Calculated formation energy, density and volume per atom for crystals that contain zirconium

We calculated the formation energy, density and volume per atom of 10 crystals that contain zirconium with PBEsol, using VASP. The table collects the results. The column with the mean atomic mass needs no calculation. The formula fixes it.

```
crystal     structure  formation energy (eV/atom)  density (g/cm³)  mean atomic mass (u)  volume per atom (Å³)
Zr3GeO8         P-4m2                      -2.958             6.03                    40                 10.88
Li8ZrO6           R-3                      -2.280             3.04                    16                  8.84
ZrGe2SnO6        I4mm                      -1.807             5.55                    45                 13.50
Zr2CuSe4       spinel                      -1.118             5.94                    80                 22.43
ZrHfSe4          R-3m                      -1.060             7.70                    98                 21.06
Zr2Hf3Si4N        R3m                      -0.776             8.17                    84                 17.15
ZrTa5C6          P2/m                      -0.731            13.18                    89                 11.21
ZrSi2            Fddd                      -0.668             5.03                    49                 16.21
ZrHfSi2          Pmm2                      -0.629             7.66                    81                 17.66
Zr2V            P-6m2                       0.255             6.71                    78                 19.24
```

Crystals with a higher mean atomic mass mostly have a higher density too. Compare ZrSi2 and Zr3GeO8. The mean atomic mass of ZrSi2 is higher, 49 u against 40 u, but its density is lower: 5.03 g/cm³ against 6.03 g/cm³. ZrSi2 is less dense than Zr3GeO8 despite its heavier atoms. The whole effect comes from the volume per atom, 16.21 Å³ for ZrSi2 and 10.88 Å³ for Zr3GeO8, because density is mean atomic mass over that volume. If we group by whether the crystals contain oxygen, the 3 that do average 4.87 g/cm³ in density, and the others 7.77 g/cm³.